VASP 6.6.1 was used to calculate Young's modulus and transverse speed of sound at the PBEsol level for 7 crystals of space group R3m, and the table reports the values obtained.

| crystal | Young's modulus (GPa) | transverse speed of sound (km/s) |
|---|---|---|
| CdHgS2 | 45.37 | 1.6 |
| BiSb | 58.74 | 1.6 |
| In4As3P | 71.66 | 2.3 |
| AlCdAsSe | 68.62 | 2.3 |
| Al3GaSb3As | 79.74 | 2.7 |
| Ga3AlAs4 | 105.38 | 2.9 |
| Zr2Si3GeN8 | 240.03 | 4.2 |

On the whole, transverse speed of sound follows Young's modulus. Entries with a higher Young's modulus mostly show a higher transverse speed of sound. Young's modulus ranges from 45.37 GPa for CdHgS2 to 240.03 GPa for Zr2Si3GeN8.